Density of states near the Fermi level and mean nearest-neighbour distance for a set of crystals of space group P3m1 that contain molybdenum

This table gives density of states near the Fermi level and mean nearest-neighbour distance for 14 crystals of space group P3m1 that contain molybdenum. None of these values are measured. They come from optB88-vdW calculations carried out in CP2K 2026.2. Unlike the other columns, the mean atomic mass follows from the chemical formula and needs no calculation.

```
crystal     DOS within 0.2 eV of the Fermi level (states/eV per atom)  mean atomic mass (u)  mean nearest-neighbour distance (Å)
TaWMo                                                           0.490                 153.6                                 2.77
Nb3W2Mo                                                         0.608                 123.7                                 2.79
TaNbMo                                                          0.924                 123.3                                 2.79
TaMoTe3S                                                        0.587                 115.3                                 2.68
TaMoTe2Se2                                                      0.508                 115.0                                 2.66
TaVMo                                                           1.056                 109.3                                 2.69
TiTaMo                                                          1.165                 108.3                                 2.73
HfMoTeSe3                                                       0.307                 106.5                                 2.67
TaMoTe2S2                                                       0.577                  99.4                                 2.58
MoSnTeSe3                                                       0.325                  96.5                                 2.79
NbMoTeSe3                                                       0.572                  92.2                                 2.63
ZrMoTeSe3                                                       0.411                  91.9                                 2.68
Nb2Mo2CN3                                                       0.427                  54.0                                 2.20
MoSi3C4                                                         0.257                  28.5                                 1.91
```

The mean atomic mass and the mean nearest-neighbour distance tend to go together in this table: a higher mean atomic mass usually comes with a larger mean nearest-neighbour distance. The trend does not hold for TaMoTe3S and MoSnTeSe3. The mean atomic mass is 115.3 u for TaMoTe3S and 96.5 u for MoSnTeSe3, while the mean nearest-neighbour distance is 2.68 Å and 2.79 Å respectively, so the mean nearest-neighbour distance of TaMoTe3S is smaller.

Calculations of this kind do not tell us whether all of these crystals can actually be made, and some of them exist only on paper.